The data cover 12 films that contain sulfur. For each one the table gives the surface energy and band gap. We calculated them with PBE, using VASP 6.6.1.

| crystal | crystal structure | film | surface energy (J/m²) | band gap (eV) |
|---|---|---|---|---|
| Ga3SbS4(100) | I4/mmm | 5.5 Å | 0.111 | 0.000 |
| NaMo3S3(0001) | P6_3/m | 11.1 Å | 0.950 | 0.000 |
| PbSnS2(110) | Pmc2_1 | 5.9 Å | 0.112 | 1.165 |
| Ag2SO4(001) | Fddd | 15.3 Å | 0.304 | 1.239 |
| Cd2TeS(11-20) | R3m | 8.9 Å | 0.178 | 1.387 |
| Cd5SeS4(11-20) | R3m | 8.5 Å | 0.314 | 1.599 |
| ZrSO(100) | P4/nmm | 5.4 Å | 0.849 | 1.668 |
| Zn2CdS3(100) | I-4m2 | 7.9 Å | 0.368 | 1.964 |
| ZnCdSeS(11-20) | R3m | 4.1 Å | 0.175 | 2.260 |
| Zn2Cd3S5(010) | Cm | 4.0 Å | 0.272 | 2.309 |
| Zn2SeS(11-20) | P3m1 | 7.9 Å | 0.280 | 2.328 |
| MgZn4SeS4(11-20) | R3m | 7.8 Å | 0.339 | 2.557 |

Knowing the surface energy of a crystal here does not help predict its band gap.